# Computed values of volume per atom and c-axis Drude plasma energy for crystals of three elements

VASP calculations with PBE provided the volume per atom and c-axis Drude plasma energy of the 8 crystals of three elements in the table. The column of mean atomic mass depends only on the formula of each crystal, not on the calculations.

```
crystal            mean atomic mass (u)  volume per atom (Å³)  c-axis Drude plasma energy (eV)
Al2Co2Cu (I4/mmm)                  47.1                  12.3                            4.856
VMo2N3 (R32)                       47.5                   9.7                            6.442
NiRuSi3 (I4mm)                     48.8                  12.7                            3.264
Sc2Ge2B (I4/mmm)                   49.2                  19.1                            4.993
Al3Ni2Ru (P-3m1)                   49.9                  12.6                            5.020
Al3CoRh2 (P-3m1)                   57.6                  12.9                            4.444
YAl2Ge2 (P-3m1)                    57.6                  21.0                            1.892
Ga2BiAs (R3m)                     105.8                  28.5                            1.115
```

VMo2N3 has the highest c-axis Drude plasma energy in the table, 6.442 eV. The lowest value, 1.115 eV, belongs to Ga2BiAs. In general, the volume per atom is smaller where the c-axis Drude plasma energy is higher. Although Sc2Ge2B has a higher c-axis Drude plasma energy than NiRuSi3 (4.993 eV and 3.264 eV), its volume per atom of 19.1 Å³ is larger than the 12.7 Å³ of NiRuSi3.